**Overview of surface energy and mean nearest-neighbour distance in films with (100) faces**

The table lists the surface energy and mean nearest-neighbour distance of 14 films with (100) faces, calculated with PET-OMat-S in UPET 0.3.1.

| crystal | crystal structure | film | surface energy (J/m²) | mean nearest-neighbour distance (Å) |
|---|---|---|---|---|
| CsCuO(100) | Cmcm | 5.9 Å | 0.181 | 2.188 |
| Cd(100) | I4/mmm | 13.4 Å | 0.400 | 2.991 |
| Pt2SiGe(100) | Pmma | 7.3 Å | 0.523 | 2.466 |
| TiVO4(100) | P-42_1m | 6.8 Å | 0.749 | 1.851 |
| ZrHfAs4(100) | Pmn2_1 | 3.7 Å | 0.814 | 2.595 |
| Rh2SiGe(100) | Pmn2_1 | 9.6 Å | 1.459 | 2.406 |
| LiFeP(100) | P4/nmm | 5.5 Å | 1.503 | 2.298 |
| ScNi2Si2(100) | I4/mmm | 5.7 Å | 1.803 | 2.341 |
| TaAl3(100) | I4/mmm | 9.7 Å | 1.948 | 2.724 |
| GaAlN2(100) | P-4m2 | 7.9 Å | 2.000 | 1.884 |
| Ti2NiPtSi2(100) | Pmn2_1 | 5.6 Å | 2.223 | 2.403 |
| CoNiPt(100) | P4/nmm | 6.6 Å | 2.225 | 2.445 |
| TaNbN2(100) | Amm2 | 7.4 Å | 2.689 | 2.141 |
| TiW4(100) | C2/m | 19.4 Å | 3.347 | 2.670 |

Across the table, TiW4(100) is at the top end of the surface energy range with 3.347 J/m², and CsCuO(100) is at the bottom end with 0.181 J/m². Knowing the surface energy of a crystal here says little about its mean nearest-neighbour distance.